Table of electron affinity, mean nearest-neighbour distance, ionisation energy and band gap for films that contain oxygen

Below are calculated electron affinity, mean nearest-neighbour distance, ionisation energy and band gap for 6 films that contain oxygen. Method: PBE, program: Quantum ESPRESSO 7.5.

```json
[
  {"crystal": "SrCO3(001)", "crystal structure": "Pnma", "film": "4.3 Å", "electron affinity (eV)": 1.32, "mean nearest-neighbour distance (Å)": 1.5311, "ionisation energy (eV)": 4.94, "band gap (eV)": 3.6},
  {"crystal": "BaSeO4(100)", "crystal structure": "Pnma", "film": "9.2 Å", "electron affinity (eV)": 2.18, "mean nearest-neighbour distance (Å)": 1.8353, "ionisation energy (eV)": 5.76, "band gap (eV)": 3.6},
  {"crystal": "HfTiO4(100)", "crystal structure": "P-42_1m", "film": "9.5 Å", "electron affinity (eV)": 4.53, "mean nearest-neighbour distance (Å)": 1.8986, "ionisation energy (eV)": 7.53, "band gap (eV)": 3.0},
  {"crystal": "TiSnO4(100)", "crystal structure": "I-4m2", "film": "3.9 Å", "electron affinity (eV)": 4.92, "mean nearest-neighbour distance (Å)": 1.9136, "ionisation energy (eV)": 7.70, "band gap (eV)": 2.8},
  {"crystal": "Zn2CdO3(100)", "crystal structure": "C2", "film": "15.3 Å", "electron affinity (eV)": 5.06, "mean nearest-neighbour distance (Å)": 2.0078, "ionisation energy (eV)": 5.63, "band gap (eV)": 0.6},
  {"crystal": "ScInO3(11-20)", "crystal structure": "R3c", "film": "5.5 Å", "electron affinity (eV)": 4.52, "mean nearest-neighbour distance (Å)": 2.0424, "ionisation energy (eV)": 6.48, "band gap (eV)": 2.0}
]
```

Crystals with a larger band gap mostly have a smaller mean nearest-neighbour distance, though not in every case. ScInO3(11-20) and Zn2CdO3(100) go against this. ScInO3(11-20) has the larger band gap of the two (2.0 eV against 0.6 eV), yet its mean nearest-neighbour distance is larger: 2.0424 Å against 2.0078 Å.